The mean nearest-neighbour distance, bulk modulus and maximum zone-centre phonon frequency without LO shift of crystals with the rock-salt structure

In the following table you will find 8 crystals with the rock-salt structure together with their mean nearest-neighbour distance, bulk modulus and maximum zone-centre phonon frequency without LO shift. All of these numbers were calculated with r2SCAN in VASP.

```json
[
  {"crystal": "InTe", "mean nearest-neighbour distance (Å)": 3.115, "bulk modulus (GPa)": 46.38, "max. phonon at Γ, no LO shift (cm⁻¹)": 82},
  {"crystal": "RbF", "mean nearest-neighbour distance (Å)": 2.818, "bulk modulus (GPa)": 30.81, "max. phonon at Γ, no LO shift (cm⁻¹)": 160},
  {"crystal": "SrSe", "mean nearest-neighbour distance (Å)": 3.140, "bulk modulus (GPa)": 44.85, "max. phonon at Γ, no LO shift (cm⁻¹)": 136},
  {"crystal": "ScN", "mean nearest-neighbour distance (Å)": 2.255, "bulk modulus (GPa)": 212.69, "max. phonon at Γ, no LO shift (cm⁻¹)": 306},
  {"crystal": "BaO", "mean nearest-neighbour distance (Å)": 2.792, "bulk modulus (GPa)": 74.95, "max. phonon at Γ, no LO shift (cm⁻¹)": 119},
  {"crystal": "CuO", "mean nearest-neighbour distance (Å)": 2.096, "bulk modulus (GPa)": 204.06, "max. phonon at Γ, no LO shift (cm⁻¹)": 378},
  {"crystal": "ScAs", "mean nearest-neighbour distance (Å)": 2.741, "bulk modulus (GPa)": 91.51, "max. phonon at Γ, no LO shift (cm⁻¹)": 232},
  {"crystal": "ScS", "mean nearest-neighbour distance (Å)": 2.609, "bulk modulus (GPa)": 106.12, "max. phonon at Γ, no LO shift (cm⁻¹)": 316}
]
```

- A larger mean nearest-neighbour distance usually goes with a lower bulk modulus here.
- Compare InTe with RbF. Although InTe has the larger mean nearest-neighbour distance, 3.115 Å against 2.818 Å, its bulk modulus of 46.38 GPa is higher than that of RbF, 30.81 GPa.
- I find the largest mean nearest-neighbour distance for SrSe, 3.140 Å, and the smallest for CuO, 2.096 Å.